## Maximum atomic spin moment and formation energy for a set of crystals of space group Pmm2 that contain copper

The maximum atomic spin moment and formation energy of 15 crystals of space group Pmm2 that contain copper were computed with Quantum ESPRESSO 7.5, using PBEsol, and are shown in the following table.

```
crystal,max. spin moment of an atom (μB),formation energy (eV/atom)
AlCuSn2O6,0.097,-1.457
GaCuSn2O6,0.145,-1.236
InCuSn2O6,0.164,-1.207
ScTiCu2,0.245,-0.139
Al8Co3Cu3Rh2,0.376,-0.576
Al6Co2NiCuAg2,0.441,-0.304
Al5Cu2IrRu,0.511,-0.027
Al8Co3Cu3Pt2,0.563,-0.530
CoCu3,1.530,0.142
CoCu2Ag,1.611,0.285
Co4Ni5Cu3,1.760,0.095
CoNi2Cu2Rh,1.800,0.096
FeCoNiCu,2.567,0.066
FeCo2Ni4Cu,2.671,0.007
Fe2CoCu3Pt2,2.975,-0.028
```

As a rule, the maximum atomic spin moment is larger where the formation energy is higher, though the rule is not strict. Compare CoCu3 with Fe2CoCu3Pt2. The formation energy of CoCu3 is higher (0.142 eV/atom against −0.028 eV/atom), while its maximum atomic spin moment is smaller (1.530 μB against 2.975 μB), contrary to the tendency. CoCu2Ag and FeCo2Ni4Cu form a further exception. Of the two, CoCu2Ag has the higher formation energy, 0.285 eV/atom versus 0.007 eV/atom for FeCo2Ni4Cu. Its maximum atomic spin moment, however, is smaller: 1.611 μB for CoCu2Ag and 2.671 μB for FeCo2Ni4Cu.